Point defects in crystals that contain oxygen, maximum gap near the Fermi level, substitution energy, maximum atomic spin moment and distance to the site's neighbours

The following 9 point defects in crystals that contain oxygen are listed with their maximum gap near the Fermi level, substitution energy, maximum atomic spin moment and distance to the site's neighbours, as calculated in VASP with PBEsol.

| crystal | crystal structure | defect | max. gap near the Fermi level (eV) | substitution energy (eV) | max. spin moment of an atom (μB) | mean distance to neighbours (Å) |
|---|---|---|---|---|---|---|
| LaAuO2 | P6_3/mmc | Hg-doped, cell of 32 atoms | 1.7 | 9.3 | 0.07 | 2.4168 |
| MgZnGeSnO6 | R3 | Ag-doped, cell of 40 atoms | 1.1 | 6.8 | 0.42 | 2.2477 |
| Mg3Al2O6 | R3m | Sb-doped, cell of 44 atoms | 1.7 | 6.4 | 0.20 | 2.1992 |
| GaNO4 | I-4 | Sn-doped, cell of 24 atoms | 2.0 | 2.2 | 0.30 | 2.1709 |
| ZnGa2O4 | spinel | Mn-doped, cell of 28 atoms | 0.7 | 0.5 | 4.36 | 2.0088 |
| SiGeSn2O8 | C2 | Sb-doped, cell of 24 atoms | 1.4 | 1.3 | 0.21 | 1.9969 |
| ZrHf3O8 | I-42m | V-doped, cell of 24 atoms | 2.2 | 4.3 | 0.92 | 1.8413 |
| CO2 | P3_121 | Ga-doped, cell of 27 atoms | 5.9 | -0.9 | 0.12 | 1.8042 |
| InCuO2 | R-3m | N-doped, cell of 28 atoms | 0.5 | 3.7 | 0.19 | 1.7874 |

Distance to the site's neighbours and substitution energy tend to rise together: where distance to the site's neighbours is larger, substitution energy is mostly higher. Compare Mn-doped ZnGa2O4 and N-doped InCuO2: distance to the site's neighbours 2.0088 Å against 1.7874 Å, substitution energy 0.5 eV against 3.7 eV. Here the larger distance to the site's neighbours comes with a substitution energy that is lower. Distance to the site's neighbours: maximum 2.4168 Å (Hg-doped LaAuO2), minimum 1.7874 Å (N-doped InCuO2). The defects are neutral. Energies refer to atoms exchanged with the pure elements.